**Calculated minimum direct gaps for a set of crystals that contain carbon**

The table lists minimum direct gaps for 16 crystals that contain carbon, calculated at the LDA level with GPAW. Before these calculations, each structure was relaxed with r2SCAN+D3(BJ). The column of mean atomic mass follows directly from each formula.

```
crystal,structure,mean atomic mass (u),minimum direct gap (eV)
C8NCl4,P-1,19.38,1.117
H2C9S2N2Cl2,P-1,16.07,1.278
CO2,Cmce,14.67,7.480
CF4,C2/c,17.60,11.277
C5F4,P2_1/c,15.12,2.945
C4S3Br4,P-1,42.17,1.208
FeC5O5,C2/c,17.81,3.597
CS2,rutile,25.38,2.938
H3C8N2O2,P2_1,10.61,1.403
H2C3S2,P2_1/c,14.60,1.230
C4S3Cl4,P-1,26.00,1.646
H5C9Cl,P-1,9.91,1.134
CCl4,C2/c,30.76,4.462
Se2C,rutile,56.65,2.285
FeSn2C6N6,P-3,29.96,3.480
Te2C,rutile,89.07,1.227
```

Extremes of minimum direct gap: CF4 at 11.277 eV and C8NCl4 at 1.117 eV. The minimum direct gap appears unrelated to the mean atomic mass within this set. The mean atomic mass barely separates CF4 (17.60 u) from FeC5O5 (17.81 u), whereas the minimum direct gap does: 11.277 eV against 3.597 eV.